We calculated the minimum optical phonon frequency, mean nearest-neighbour distance, formation energy and density of 9 crystals that contain zinc. The method was PET-OMAD-S, and the program was UPET.

```
crystal	structure	min. optical phonon at Γ (cm⁻¹)	mean nearest-neighbour distance (Å)	formation energy (eV/atom)	density (g/cm³)
La2ZnAlAg4	R-3m	-25.69	2.79	-0.162	7.7
Zn7Te6Se	R-3m	-48.73	2.78	-0.198	7.0
Sc2Zn2CdPt	Amm2	39.41	2.69	-0.569	8.5
ZnCdAsCl	P-6m2	-34.74	2.65	-0.241	4.9
Zn3Pt3Sb2	Pmm2	37.24	2.64	-0.174	12.6
Zn4HgAs3	P4/mmm	39.59	2.62	0.013	7.3
ZnRe2	I4/mmm	180.25	2.61	0.143	17.2
Zn3InAs2P	P-6m2	-58.60	2.47	-0.049	5.7
Ti3Zn4W3	Amm2	53.42	2.46	0.105	10.8
```

Of all crystals listed, ZnRe2 has the highest minimum optical phonon frequency (180.25 cm⁻¹). Zn3InAs2P has the lowest minimum optical phonon frequency (−58.60 cm⁻¹). The minimum optical phonon frequency generally increases with the density. This holds for most, though not necessarily all, of the crystals. Zn3Pt3Sb2 and Zn4HgAs3 run against this trend. Zn3Pt3Sb2 has the higher density (12.6 g/cm³ against 7.3 g/cm³). Yet its minimum optical phonon frequency is lower, at 37.24 cm⁻¹ against 39.59 cm⁻¹. A negative entry among the phonon frequencies marks an imaginary mode. Such a mode means that this form of the structure is not stable.